Formation energy, volume per atom, density of states near the Fermi level and Fermi velocity of crystals that contain oxygen

The following values of formation energy, volume per atom, density of states near the Fermi level and Fermi velocity were obtained by calculation for 12 crystals that contain oxygen. All calculations used r2SCAN as implemented in VASP.

```
crystal,structure,formation energy (eV/atom),volume per atom (Å³),DOS within 0.2 eV of the Fermi level (states/eV per atom),mean Fermi velocity (×10⁵ m/s)
CdPdO2,P4/mmm,-0.6953,12.4,0.3,3.4
CuPdO2,R-3m,-0.5689,11.1,0.8,3.0
MgCuO2,P-6m2,-1.8039,10.8,0.4,2.9
LaO2,I4/mmm,-2.6730,13.6,0.4,5.4
AgAuO2,R-3m,0.0525,15.2,0.4,3.4
LiO,zinc blende,-0.7729,10.4,1.9,1.7
NaTiO2,R-3m,-2.7319,10.4,0.5,3.0
HgO,I4/mmm,-0.2450,14.5,0.3,3.0
NaMoSO,R3m,-1.2636,13.6,0.4,4.7
LiHgO,P4/mmm,-0.9577,13.4,0.2,9.4
NaWO2,R-3m,-1.7144,10.3,0.2,7.2
NaTiO2,R3m,-2.6851,10.6,0.5,3.2
```

The highest Fermi velocity in the table is that of LiHgO, at 9.4 ×10⁵ m/s, and the lowest is that of LiO, at 1.7 ×10⁵ m/s. A higher density of states near the Fermi level mostly goes together with a lower Fermi velocity in this table. One departure from this concerns LaO2 and HgO. Although the density of states near the Fermi level of LaO2 is higher, at 0.4 states/eV per atom against 0.3 states/eV per atom, its Fermi velocity is higher, at 5.4 ×10⁵ m/s against 3.0 ×10⁵ m/s.